For 16 nitrogen vacancies, the defect formation energy, outward shift of the neighbours and maximum gap near the Fermi level given below were calculated with r2SCAN, using the unnamed code.

```
crystal,crystal structure,defect,defect formation energy (eV),mean outward shift of neighbours (Å),max. gap near the Fermi level (eV)
YN,P6_3/mmc,"N vacancy, cell of 47 atoms",4.149,0.1,0.6
YSc3AlN5,Cm,"N vacancy (next to 4 Sc and 2 Y), cell of 49 atoms",4.052,0.1,0.9
Sc3AlN4,Cmmm,"N vacancy (next to 1 Al and 5 Sc), cell of 31 atoms",4.052,0.1,0.3
YSc2InN4,R3m,"N vacancy (next to 3 Sc and 3 Y), cell of 31 atoms",4.402,0.1,0.6
YScInN3,I4mm,"N vacancy (next to 1 In, 4 Sc and 1 Y), cell of 29 atoms",3.011,0.1,0.9
Sc3GaN4,P4/mmm,"N vacancy (next to 4 Ga and 2 Sc), cell of 31 atoms",2.260,0.0,0.4
Si5GeN8,R-3m,"N vacancy (next to 4 Si), cell of 27 atoms",5.713,0.0,1.8
Sc3Al2InN6,P3m1,"N vacancy (site 4 of 6), cell of 47 atoms",2.373,0.0,0.7
SiGe4SnN8,I-4,"N vacancy (next to 2 Ge and 1 Si), cell of 27 atoms",3.429,0.0,0.9
AlGa2N3,Cm,"N vacancy (site 6 of 6), cell of 35 atoms",5.276,0.0,2.3
Ga5InN6,P3m1,"N vacancy (site 2 of 6), cell of 47 atoms",1.553,-0.1,1.8
Ge3N4,P31c,"N vacancy (site 2 of 4), cell of 27 atoms",2.952,-0.1,1.5
Si2Ge3SnN8,R3m,"N vacancy (next to 3 Ge and 1 Sn), cell of 27 atoms",2.135,-0.1,1.7
LiGe2N3,Cmc2_1,"N vacancy (3-fold site), cell of 35 atoms",3.340,-0.1,1.3
NaNO3,R-3c,"N vacancy, cell of 29 atoms",2.951,-0.4,1.8
SrN6,Fddd,"N vacancy (3-fold site), cell of 55 atoms",0.683,-0.6,3.6
```

The table shows a tendency for the maximum gap near the Fermi level and the outward shift of the neighbours to vary in opposite directions. The N vacancy in YSc3AlN5 and the N vacancy in Sc3GaN4 are one exception. The N vacancy in YSc3AlN5 has the larger maximum gap near the Fermi level of the two, 0.9 eV compared with 0.4 eV, while its outward shift of the neighbours, 0.1 Å, is larger than that of the N vacancy in Sc3GaN4, 0.0 Å. Of the crystals listed, the N vacancy in SrN6 has the largest maximum gap near the Fermi level (3.6 eV) and the N vacancy in Sc3AlN4 the smallest (0.3 eV). The pure elements serve as the reference for exchanged atoms in the defect energies, all defects being neutral.